### Reading a table of point defects in crystals that contain titanium: outward shift of the neighbours, defect formation energy and maximum shift of a host atom

Here 14 point defects in crystals that contain titanium are set out with their outward shift of the neighbours, defect formation energy and maximum shift of a host atom. None of these figures is measured: each was computed with PBEsol in VASP.

```
crystal    crystal structure                                              defect  mean outward shift of neighbours (Å)  defect formation energy (eV)  max. shift of a host atom (Å)
TiNbC2                  R-3m                        Nb vacancy, cell of 27 atoms                                  0.05                          6.69                          0.063
ZrTi2CN2                I4mm  Ti vacancy (next to 4 C and 2 N), cell of 29 atoms                                  0.08                          6.10                          0.167
Ti3NbO8                 Cmmm           O vacancy (site 3 of 3), cell of 23 atoms                                  0.34                          5.42                          0.416
PbTiO3                  P4mm          O vacancy (next to 2 Ti), cell of 29 atoms                                  0.12                          4.94                          0.166
Ti8N5                  P-4m2          Ti vacancy (site 3 of 4), cell of 25 atoms                                  0.04                          4.62                          0.084
HfTiSi4                 Amm2                 Si-on-Ti antisite, cell of 30 atoms                                  0.00                          4.12                          0.068
Ti4C3N                 Pm-3m                         N vacancy, cell of 31 atoms                                  0.10                          3.20                          0.098
Ba2ZrTiO6               Amm2                 Zr-on-Ba antisite, cell of 30 atoms                                 -0.05                          2.66                          0.464
BaTiO3                  P4mm                 Ti-on-Ba antisite, cell of 40 atoms                                 -0.05                          2.58                          0.192
TiNbAl6                 Cmmm                        Ti vacancy, cell of 31 atoms                                 -0.01                          2.51                          0.121
Ti2AlCu                 Cmmm                        Cu vacancy, cell of 31 atoms                                  0.01                          2.11                          0.146
TiTaSi2                 R-3m                        Si vacancy, cell of 27 atoms                                  0.02                          1.60                          0.044
Ti2Ni           antifluorite                 Ni-on-Ti antisite, cell of 24 atoms                                  0.11                         -0.40                          0.222
TiGeO4                I4_1/a                 Ti-on-Ge antisite, cell of 24 atoms                                  0.07                         -4.06                          0.120
```

- Of all the crystals listed, the Zr-on-Ba antisite in Ba2ZrTiO6 has the largest maximum shift of a host atom (0.464 Å) and the Si vacancy in TiTaSi2 the smallest (0.044 Å).
- Knowing the outward shift of the neighbours of a crystal in this table tells us little about its maximum shift of a host atom.
- Taking the 5 crystals that contain oxygen on their own, we find a mean maximum shift of a host atom of 0.272 Å. For the remainder the mean is 0.113 Å.

The defects considered carry no charge, and the energies assume that atoms are exchanged with the pure elements.